We calculated the mean nearest-neighbour distance and band gap of 13 crystals of four elements with AM05, running SIESTA, and the values are set out in the table below. Unlike the other columns, the mean atomic mass was not calculated but taken from the chemical formula.

```
crystal	structure	mean nearest-neighbour distance (Å)	mean atomic mass (u)	band gap (eV)
NaTiAgO3	C2/c	2.037	37.8	1.07
BaHf2SnO6	Amm2	2.136	70.9	3.42
TiNb5W2C4	Pm	2.137	77.3	0.00
TiMoCN	P3m1	2.142	42.5	0.00
Ba2TiNbO6	Fm-3m	2.180	51.1	0.00
Al6Ni3Rh2Ru	Pmm2	2.517	53.7	0.00
Bi4P4Te3S3	P2/m	2.576	102.8	0.00
Ta2Mo2Si7Ge	Imm2	2.638	68.6	0.00
Al3GaTe2Se2	C2	2.647	70.5	0.00
NaAl2AgTe4	I-4	2.705	86.9	1.58
NaAlCd2Te4	I-42m	2.722	98.1	1.27
CsPbICl2	P4/mmm	3.156	107.6	1.49
K2InBiI6	Fm-3m	3.365	116.3	0.33
```

As a tendency, the mean nearest-neighbour distance increased along with the mean atomic mass across the table. An exception was found in BaHf2SnO6 and Ba2TiNbO6. Although the mean atomic mass was higher for BaHf2SnO6 (70.9 u) than for Ba2TiNbO6 (51.1 u), the mean nearest-neighbour distance of BaHf2SnO6 was smaller: 2.136 Å against 2.180 Å. The largest mean nearest-neighbour distance in the table was that of K2InBiI6, 3.365 Å, and the smallest was that of NaTiAgO3, 2.037 Å.